## Crystals that contain indium: computed band gaps

We calculated band gaps for 7 crystals that contain indium with PBE in FLEUR, and the results are collected in the table below. Mean atomic mass is listed for reference only. It comes from the formula, not from the calculations.

| crystal | mean atomic mass (u) | band gap (eV) |
|---|---|---|
| Mg2InTlH6 (P4/mmm) | 37 | 0.226 |
| ScGaInN3 (I4mm) | 45 | 0.759 |
| GaInO3 (P6_3/mmc) | 47 | 1.336 |
| In4SbAsP2 (Pm) | 90 | 0.000 |
| InAlSb2 (P3m1) | 96 | 0.177 |
| Ga2InSb3 (P3m1) | 103 | 0.000 |
| Lu2InNi2 (P4/mbm) | 116 | 0.000 |

Sorting by band gap mostly sorts by mean atomic mass in reverse: crystals with a larger band gap generally show a lower mean atomic mass. GaInO3 and Mg2InTlH6 are a case where it does not hold. GaInO3 has 1.336 eV for band gap and Mg2InTlH6 has 0.226 eV, yet the mean atomic mass of GaInO3 is higher, at 47 u against 37 u. Crystals that contain gallium (3 of them) average 0.698 eV in band gap, compared with 0.101 eV for the remainder.